Formation energy, mean nearest-neighbour distance and density for a set of crystals of space group P6/mmm

This table gathers calculated values of formation energy, mean nearest-neighbour distance and density for 14 crystals of space group P6/mmm. The calculations used PBEsol and were run in the unnamed plane-wave code.

```
crystal   formation energy (eV/atom)  mean nearest-neighbour distance (Å)  density (g/cm³)
CoSi                          −0.530                                2.321             5.92
NbCo6Ge6                      −0.329                                2.421             9.00
ThCo5                         −0.131                                2.492            10.78
Nb4Al3                        −0.269                                2.614             6.52
MoO3                          −1.902                                1.895             4.02
YZn3C2                         0.595                                2.342             6.80
TbYZn4                        −0.378                                2.720             7.33
CaTiGa4                       −0.363                                2.639             5.68
CaCd2                         −0.342                                3.010             5.90
TiCo6Ge6                      −0.373                                2.415             8.58
GdNi5                         −0.312                                2.462             9.51
ThIr5                         −0.373                                2.706            19.05
NbRh6Ge6                      −0.423                                2.520             9.78
Cu2W                           0.351                                2.449            13.54
```

Among these crystals, CaCd2 has the largest mean nearest-neighbour distance (3.010 Å) and MoO3 the smallest (1.895 Å). We find no clear connection between the mean nearest-neighbour distance and the density in this set. For TbYZn4 and ThIr5, the mean nearest-neighbour distance is almost the same (2.720 Å and 2.706 Å), while the density differs markedly (7.33 g/cm³ and 19.05 g/cm³).